Calculated band gap and effective hole mass of crystals that contain titanium

PBEsol+U calculations in VASP gave the band gap and effective hole mass listed here for 11 crystals that contain titanium. All structures had been relaxed with PBEsol first. The column of mean atomic mass is taken from the formula alone.

| crystal | band gap (eV) | mean atomic mass (u) | hole mass (mₑ) |
|---|---|---|---|
| MgTi2NiO6 (R3) | 3.26 | 27.47 | 1.808 |
| TiMn2MoO7 (Cm) | 1.22 | 33.24 | 1.379 |
| ZrTiPb2O6 (P4/mmm) | 2.22 | 64.95 | 0.437 |
| TiSnPb2O6 (P4mm) | 2.27 | 67.70 | 0.599 |
| CdTiO3 (Imma) | 2.36 | 41.65 | 1.689 |
| TiMnPb2O6 (Fm-3m) | 0.63 | 61.32 | 0.406 |
| MgTiO3 (Imma) | 2.53 | 24.03 | 1.007 |
| TiO2 (P4_2/mnm) | 2.22 | 26.62 | 2.370 |
| TiSnPb2O6 (R3m) | 2.69 | 67.70 | 0.753 |
| ZrTiPb2O6 (Amm2) | 2.18 | 64.95 | 0.553 |
| TiZnO3 (Imma) | 2.50 | 32.25 | 1.130 |

The effective hole mass ranges from 0.406 mₑ for TiMnPb2O6 to 2.370 mₑ for TiO2. Crystals with a larger effective hole mass mostly have a lower mean atomic mass.

The trend fails for TiSnPb2O6 (R3m) against TiMnPb2O6. With the larger effective hole mass (0.753 mₑ against 0.406 mₑ), TiSnPb2O6 (R3m) has the higher mean atomic mass (67.70 u against 61.32 u). Averaged over the 5 crystals that contain lead, the effective hole mass is 0.550 mₑ, against 1.564 mₑ for the remainder. Some of these crystals exist only on paper, and calculations like these do not show which of them can be made.